# Crystals of space group C2/m: effective electron mass and minimum direct gap

This table holds effective electron mass and minimum direct gap for 10 crystals of space group C2/m, each obtained from r2SCAN calculations run in the unnamed plane-wave code.

```
crystal     electron mass (mₑ)  minimum direct gap (eV)
Cd4PbS5                  0.307                     1.95
Y2Si2Se7                 0.325                     1.40
Ca2TaN3                  0.365                     1.75
Mg4HfSnO8                0.376                     3.83
AlGa2Ag3O6               0.400                     1.53
LaGa2Ag3O6               0.400                     1.40
YAlN2                    0.438                     1.00
ScInN2                   0.481                     1.85
Sr4AlSbO8                0.500                     3.72
ScGa2Cu3O6               0.587                     1.77
```

In this set, effective electron mass shows no clear dependence on minimum direct gap. A pair close in minimum direct gap is Ca2TaN3 and ScGa2Cu3O6 (1.75 eV, 1.77 eV). Their effective electron masses are 0.365 mₑ and 0.587 mₑ.